Results of a calculation of defect formation energy, maximum shift of a host atom and outward shift of the neighbours for point defects in crystals that contain cadmium

For this numerical experiment the defect formation energy, maximum shift of a host atom and outward shift of the neighbours of 8 point defects in crystals that contain cadmium were calculated with SevenNet-0, using SevenNet 0.13.0, and the results are collected in the following table.

| crystal | crystal structure | defect | defect formation energy (eV) | max. shift of a host atom (Å) | mean outward shift of neighbours (Å) |
|---|---|---|---|---|---|
| Ga2CdTe4 | I-4 | Ga vacancy (site 2 of 2), cell of 34 atoms | 1.61 | 0.9 | -0.592 |
| ZnCd5Te3Se3 | Cm | Se vacancy (site 2 of 3), cell of 35 atoms | 2.47 | 1.0 | -0.204 |
| GaInCdSe4 | I-4 | In-on-Cd antisite, cell of 35 atoms | -0.03 | 0.1 | -0.033 |
| Mg2Zn2CdO5 | R3m | O vacancy (site 2 of 5), cell of 29 atoms | 5.85 | 0.3 | -0.012 |
| Mg2ZnCdO4 | R-3m | Zn vacancy, cell of 31 atoms | 4.38 | 0.1 | 0.123 |
| ZnCdO2 | Cm | Cd vacancy, +3% biaxial strain in the (10-10) plane, cell of 35 atoms | 4.16 | 0.3 | 0.180 |
| Mg3CdF8 | P2/m | Mg vacancy (site 2 of 2), cell of 23 atoms | 12.04 | 0.3 | 0.213 |
| Zn3CdO4 | P3m1 | Zn vacancy (site 1 of 3), cell of 31 atoms | 5.02 | 0.4 | 0.258 |

The outward shift of the neighbours and the defect formation energy broadly rise together: crystals whose outward shift of the neighbours is larger usually also have a higher defect formation energy. One pair that departs from this trend is the Cd vacancy in ZnCdO2 and the O vacancy in Mg2Zn2CdO5. Although the outward shift of the neighbours of the Cd vacancy in ZnCdO2 is larger (0.180 Å compared with -0.012 Å), its defect formation energy of 4.16 eV is lower than the 5.85 eV found for the O vacancy in Mg2Zn2CdO5. Averaged over the 3 crystals that contain magnesium, the defect formation energy comes to 7.42 eV, compared with 2.65 eV for the others. The defects carry no charge, and their energies assume that atoms are exchanged with the pure elements.